Below are maximum atomic spin moment, Fermi velocity and degree of spin polarisation near the Fermi level of 9 crystals of space group P4/mmm. All values were calculated in FLEUR MaX-R8.1 with PBEsol. Before these calculations, each structure was relaxed with PBE.

| crystal | max. spin moment of an atom (μB) | mean Fermi velocity (×10⁵ m/s) | degree of spin polarisation (%) |
|---|---|---|---|
| Fe2PdPt | 2.96 | 4.679 | 51 |
| MnFePt2 | 3.68 | 4.337 | 33 |
| Mn2ZnPd | 3.66 | 4.320 | 40 |
| FeNiPt2 | 3.21 | 3.447 | 54 |
| Ga2Fe | 1.89 | 2.819 | 43 |
| Fe2CoRu | 2.78 | 2.355 | 2 |
| Ti2CoCu | 0.63 | 2.283 | 4 |
| Fe2PtRu | 2.93 | 2.066 | 21 |
| CdCoO2 | 2.62 | 1.023 | 99 |

The degree of spin polarisation near the Fermi level ranges from 2 % for Fe2CoRu to 99 % for CdCoO2. Here the degree of spin polarisation near the Fermi level says little about the maximum atomic spin moment.